Table of calculated net spin moment per atom and density of states near the Fermi level: crystals of two elements

Listed below are the net spin moment per atom and density of states near the Fermi level of 8 crystals of two elements, as calculated with revTPSS in VASP. The geometries used here had been obtained beforehand by relaxation with PBE. The mean atomic mass listed in the table is obtained from the formula alone, not from the calculations.

```
crystal    structure  net moment per atom (μB)  mean atomic mass (u)  DOS within 0.2 eV of the Fermi level (states/eV per atom)
Fe2Ni3         P-3m1                      1.45                  57.6                                                       1.08
ErBi       rock salt                      1.35                 188.1                                                       8.48
Fe3Ni2        P4/mmm                      1.85                  57.0                                                       0.65
Co2Mo    cubic Laves                      0.82                  71.3                                                       1.51
FeNi2           Cmmm                      1.38                  57.7                                                       0.78
FeO        NiAs type                      2.00                  35.9                                                       0.53
Mn3Ge     Cu3Au type                      1.45                  59.4                                                       1.18
FeNi            R-3m                      1.67                  57.3                                                       0.92
```

In most cases, the net spin moment per atom is smaller where the mean atomic mass is higher. An exception to this tendency is provided by ErBi and Co2Mo: ErBi has the higher mean atomic mass of the two (188.1 u against 71.3 u), yet its net spin moment per atom (1.35 μB) is larger than that of Co2Mo (0.82 μB). Values of the net spin moment per atom range from 0.82 μB for Co2Mo to 2.00 μB for FeO. For the remaining crystals the mean net spin moment per atom is 1.21 μB, whereas for the 5 crystals that contain iron it is 1.67 μB.